**Results for crystals of two elements: degree of spin polarisation near the Fermi level, density of states near the Fermi level and Fermi velocity**

The following table gives the degree of spin polarisation near the Fermi level, density of states near the Fermi level and Fermi velocity of 10 crystals of two elements, as calculated in VASP with AM05. The mean atomic mass is taken from the formula of each crystal and was not calculated.

```json
[
  {"crystal": "CoPd", "structure": "P4/mmm", "mean atomic mass (u)": 82.68, "degree of spin polarisation (%)": 77, "DOS within 0.2 eV of the Fermi level (states/eV per atom)": 1.250, "mean Fermi velocity (×10⁵ m/s)": 3.2},
  {"crystal": "FeTe", "structure": "rock salt", "mean atomic mass (u)": 91.72, "degree of spin polarisation (%)": 75, "DOS within 0.2 eV of the Fermi level (states/eV per atom)": 2.156, "mean Fermi velocity (×10⁵ m/s)": 2.2},
  {"crystal": "Ni3Cu", "structure": "Pmmm", "mean atomic mass (u)": 59.91, "degree of spin polarisation (%)": 72, "DOS within 0.2 eV of the Fermi level (states/eV per atom)": 1.438, "mean Fermi velocity (×10⁵ m/s)": 1.9},
  {"crystal": "FePd", "structure": "P4/mmm", "mean atomic mass (u)": 81.13, "degree of spin polarisation (%)": 58, "DOS within 0.2 eV of the Fermi level (states/eV per atom)": 0.647, "mean Fermi velocity (×10⁵ m/s)": 4.7},
  {"crystal": "FeRu", "structure": "R-3m", "mean atomic mass (u)": 78.46, "degree of spin polarisation (%)": 4, "DOS within 0.2 eV of the Fermi level (states/eV per atom)": 1.360, "mean Fermi velocity (×10⁵ m/s)": 3.8},
  {"crystal": "CrB2", "structure": "P6/mmm", "mean atomic mass (u)": 24.54, "degree of spin polarisation (%)": 30, "DOS within 0.2 eV of the Fermi level (states/eV per atom)": 0.785, "mean Fermi velocity (×10⁵ m/s)": 2.9},
  {"crystal": "FeNi", "structure": "CsCl type", "mean atomic mass (u)": 57.27, "degree of spin polarisation (%)": 79, "DOS within 0.2 eV of the Fermi level (states/eV per atom)": 1.627, "mean Fermi velocity (×10⁵ m/s)": 2.5},
  {"crystal": "CrN", "structure": "rock salt", "mean atomic mass (u)": 33.00, "degree of spin polarisation (%)": 37, "DOS within 0.2 eV of the Fermi level (states/eV per atom)": 0.986, "mean Fermi velocity (×10⁵ m/s)": 2.9},
  {"crystal": "NiAu", "structure": "R-3m", "mean atomic mass (u)": 127.83, "degree of spin polarisation (%)": 67, "DOS within 0.2 eV of the Fermi level (states/eV per atom)": 1.300, "mean Fermi velocity (×10⁵ m/s)": 2.9},
  {"crystal": "MnAu2", "structure": "I4/mmm", "mean atomic mass (u)": 149.63, "degree of spin polarisation (%)": 3, "DOS within 0.2 eV of the Fermi level (states/eV per atom)": 0.318, "mean Fermi velocity (×10⁵ m/s)": 7.9}
]
```

The degree of spin polarisation near the Fermi level and the density of states near the Fermi level mostly move in the same direction. A crystal with a higher degree of spin polarisation near the Fermi level usually also has a higher density of states near the Fermi level. Comparing FePd with FeRu shows an exception. The degree of spin polarisation near the Fermi level of FePd is higher (58 % against 4 %), while its density of states near the Fermi level is lower (0.647 states/eV per atom against 1.360 states/eV per atom). The degree of spin polarisation near the Fermi level ranges from 3 % for MnAu2 to 79 % for FeNi. Of the crystals in the table, 3 contain nickel. Their mean degree of spin polarisation near the Fermi level is 73 %, while the remaining crystals average 41 %.